The outward shift of the neighbours and maximum shift of a host atom of sodium vacancies

We calculated the outward shift of the neighbours and maximum shift of a host atom of 8 sodium vacancies with MACE-MPA-0 in MACE, and the results are listed below.

| crystal | crystal structure | defect | mean outward shift of neighbours (Å) | max. shift of a host atom (Å) |
|---|---|---|---|---|
| Na2MgSn | P6_3/mmc | Na vacancy, +1.5% biaxial strain in the (0001) plane, cell of 31 atoms | -0.14 | 0.5 |
| NaCuAs | P6_3/mmc | Na vacancy, cell of 23 atoms | 0.00 | 0.0 |
| NaSnP | P6_3mc | Na vacancy, cell of 23 atoms | 0.03 | 0.0 |
| NaNiO2 | C2/m | Na vacancy, cell of 35 atoms | 0.06 | 0.1 |
| Na4SiO4 | P-1 | Na vacancy (site 1 of 4), cell of 35 atoms | 0.12 | 0.2 |
| Na2CaOF2 | P4/mmm | Na vacancy, cell of 23 atoms | 0.13 | 0.2 |
| Na3BN2 | P2_1/c | Na vacancy (4-fold site), cell of 23 atoms | 0.14 | 0.4 |
| NaCl | rock salt | Na vacancy, cell of 31 atoms | 0.15 | 0.2 |

We looked for a connection between the outward shift of the neighbours and the maximum shift of a host atom in these data, but there is no clear one.